### Calculated band gaps, crystals that contain sodium

For 10 crystals that contain sodium I ran PBE calculations in FLEUR. The table gives the resulting band gaps. Unlike the other columns, the mean atomic mass needs no calculation. The formula gives it.

<table>
<tr><th>crystal</th><th>structure</th><th>mean atomic mass (u)</th><th>band gap (eV)</th></tr>
<tr><td>Na3TlTe3</td><td>Pm-3m</td><td>94</td><td>0.000</td></tr>
<tr><td>NaSc2CuTe4</td><td>P4/mmm</td><td>86</td><td>0.000</td></tr>
<tr><td>NaAg2</td><td>P6/mmm</td><td>80</td><td>0.000</td></tr>
<tr><td>NaBiS2</td><td>R-3m</td><td>74</td><td>1.455</td></tr>
<tr><td>NaNbS2</td><td>P6_3/mmc</td><td>45</td><td>0.605</td></tr>
<tr><td>NaCuCl2</td><td>P3m1</td><td>39</td><td>0.990</td></tr>
<tr><td>Na4IN</td><td>P-6m2</td><td>39</td><td>0.000</td></tr>
<tr><td>NaNbO3</td><td>R-3</td><td>33</td><td>4.086</td></tr>
<tr><td>KNaO</td><td>half-Heusler</td><td>26</td><td>1.688</td></tr>
<tr><td>NaH</td><td>rock salt</td><td>12</td><td>3.766</td></tr>
</table>

A larger band gap tends to go with a lower mean atomic mass, though not in every case. Compare NaBiS2 and Na4IN. The band gap of NaBiS2 is larger (1.455 eV against 0.000 eV), but its mean atomic mass, 74 u, is higher than that of Na4IN, 39 u.